The values in the table are not measured but calculated: ionisation energy, surface energy and band gap for 10 films with (10-11) faces, obtained with PBE in VASP 6.6.1.

```json
[
  {"crystal": "ZnSnO3(10-11)", "crystal structure": "R-3", "film": "8.9 Å", "ionisation energy (eV)": 6.82, "surface energy (J/m²)": 1.453, "band gap (eV)": 1.20},
  {"crystal": "NaSbO3(10-11)", "crystal structure": "R-3", "film": "13.5 Å", "ionisation energy (eV)": 6.31, "surface energy (J/m²)": 0.924, "band gap (eV)": 1.79},
  {"crystal": "Al2S3(10-11)", "crystal structure": "R-3c", "film": "5.0 Å", "ionisation energy (eV)": 6.22, "surface energy (J/m²)": 0.385, "band gap (eV)": 1.97},
  {"crystal": "TiNiO3(10-11)", "crystal structure": "R-3", "film": "8.4 Å", "ionisation energy (eV)": 5.81, "surface energy (J/m²)": 1.077, "band gap (eV)": 0.39},
  {"crystal": "Sb(10-11)", "crystal structure": "R-3m", "film": "3.6 Å", "ionisation energy (eV)": 4.87, "surface energy (J/m²)": 0.207, "band gap (eV)": 0.27},
  {"crystal": "BaMg2Sb2(10-11)", "crystal structure": "P-3m1", "film": "11.2 Å", "ionisation energy (eV)": 4.61, "surface energy (J/m²)": 0.634, "band gap (eV)": 0.81},
  {"crystal": "CaZn2Sb2(10-11)", "crystal structure": "P-3m1", "film": "3.5 Å", "ionisation energy (eV)": 4.30, "surface energy (J/m²)": 0.369, "band gap (eV)": 0.72},
  {"crystal": "Li2SnN2(10-11)", "crystal structure": "P-3m1", "film": "7.6 Å", "ionisation energy (eV)": 3.87, "surface energy (J/m²)": 0.720, "band gap (eV)": 1.21},
  {"crystal": "BaCd2Sb2(10-11)", "crystal structure": "P-3m1", "film": "11.2 Å", "ionisation energy (eV)": 3.77, "surface energy (J/m²)": 0.255, "band gap (eV)": 0.46},
  {"crystal": "Rb2O(10-11)", "crystal structure": "R-3m", "film": "14.6 Å", "ionisation energy (eV)": 1.76, "surface energy (J/m²)": 0.161, "band gap (eV)": 0.29}
]
```

If we order the crystals by surface energy, the ionisation energy mostly increases along the list as well. Not every pair follows this. Although Li2SnN2(10-11) has a higher surface energy than Sb(10-11) (0.720 J/m² against 0.207 J/m²), its ionisation energy is lower (3.87 eV against 4.87 eV). Of the crystals in the table, ZnSnO3(10-11) has the highest ionisation energy, 6.82 eV, and Rb2O(10-11) the lowest, 1.76 eV.